### Calculated distance to the site's neighbours and change in volume per atom of point defects in crystals that contain silicon

Below you will find 8 point defects in crystals that contain silicon, each with its distance to the site's neighbours and change in volume per atom. These numbers were calculated, not measured: the method is MS2, and the program is VASP 6.6.1.

```
crystal   crystal structure                      defect  mean distance to neighbours (Å)  change in volume (%)
SiO2               P4_2/mnm   P-doped, cell of 24 atoms                             2.07                 9.174
SiC                      Cm                    16.7% Sb                             2.11                 6.764
CoNi2Si6              P-3m1                      25% Fe                             2.30                -0.182
CoNi3Si8               Pmmm  Cu-doped, cell of 24 atoms                             2.37                 1.619
CaCu2Si2             I4/mmm                      25% Ge                             2.43                 1.652
Si2Ge                  P3m1  Sb-doped, cell of 36 atoms                             2.59                 1.251
Si5Sn7                 P3m1                    14.3% Al                             2.65                -3.111
CaSi                   Cmcm   Y-doped, cell of 32 atoms                             3.44                -0.835
```

The largest distance to the site's neighbours belongs to Y-doped CaSi (3.44 Å), and the smallest to P-doped SiO2 (2.07 Å). As a general tendency, the distance to the site's neighbours is smaller where the change in volume per atom is larger. CaCu2Si2 with 25% Ge and CoNi2Si6 with 25% Fe go against this. With 1.652 %, CaCu2Si2 with 25% Ge has the larger change in volume per atom (for CoNi2Si6 with 25% Fe it is -0.182 %), but the distance to the site's neighbours of CaCu2Si2 with 25% Ge, 2.43 Å, is larger than that of CoNi2Si6 with 25% Fe, 2.30 Å.